# Calculated density, formation energy, density of states near the Fermi level and volume per atom for crystals of space group R3m

For 19 crystals of space group R3m, the density, formation energy, density of states near the Fermi level and volume per atom were calculated with PBE in VASP 6.6.1 and collected in the table below.

| crystal | density (g/cm³) | formation energy (eV/atom) | DOS within 0.2 eV of the Fermi level (states/eV per atom) | volume per atom (Å³) |
|---|---|---|---|---|
| Mo4Ge3Sn | 8.33 | 0.3408 | 0.7 | 17.949 |
| AlCu3Pt | 10.15 | -0.1167 | 0.4 | 13.505 |
| HfAgS2 | 7.50 | -0.9151 | 0.4 | 19.401 |
| InAuTe2 | 6.77 | -0.2192 | 0.2 | 34.771 |
| Ga2Cu2Pt | 10.52 | -0.1197 | 0.4 | 14.575 |
| Li2MgSiGe2 | 3.08 | -0.1433 | 0.2 | 19.025 |
| V2GeSn | 6.22 | 0.4517 | 0.9 | 19.561 |
| InAuSb2 | 6.98 | 0.0407 | 0.7 | 33.033 |
| TaNbV3Mn | 9.08 | -0.2038 | 0.5 | 14.678 |
| HfVWC2 | 11.97 | -0.4483 | 0.3 | 12.130 |
| Li2Zn | 2.65 | -0.0629 | 0.4 | 16.533 |
| AlNiPtIr | 14.01 | -0.2736 | 1.0 | 14.013 |
| TaNbVC2 | 9.62 | -0.5568 | 0.4 | 12.048 |
| MgSnBi2 | 6.07 | 0.0105 | 0.2 | 38.392 |
| GaIn2BSb4 | 5.48 | 0.1874 | 0.1 | 30.206 |
| ZrTaNb2N4 | 9.62 | -1.1622 | 0.4 | 11.094 |
| BeCdTeSe | 6.36 | -0.1506 | 0.3 | 21.402 |
| Ta4B3 | 13.43 | -0.4983 | 0.5 | 13.361 |
| ZrHfCN | 9.92 | -1.4202 | 0.2 | 12.372 |

No crystal in the table exceeded MgSnBi2 in volume per atom, which came to 38.392 Å³, and none fell below ZrTaNb2N4, at 11.094 Å³. A higher density mostly went together with a smaller volume per atom. An exception was InAuSb2: its density of 6.98 g/cm³ was higher than the 2.65 g/cm³ of Li2Zn, yet its volume per atom, 33.033 Å³, was larger than that of Li2Zn, 16.533 Å³. Although InAuSb2 had the larger volume per atom, it was denser than Li2Zn, because its mean atomic mass was higher: 138.83 u against 26.42 u. Another exception was found for AlNiPtIr and ZrTaNb2N4. Although AlNiPtIr had the higher density, at 14.01 g/cm³ compared with 9.62 g/cm³ for ZrTaNb2N4, its volume per atom (14.013 Å³) was larger than that of ZrTaNb2N4 (11.094 Å³). The higher density of AlNiPtIr compared with ZrTaNb2N4 came from the heavier atoms of AlNiPtIr, with a mean atomic mass of 118.24 u against 64.25 u. This outweighed its larger volume per atom. A mean volume per atom of 32.670 Å³ was found for the 3 crystals that contain indium, compared with 16.877 Å³ for the remainder.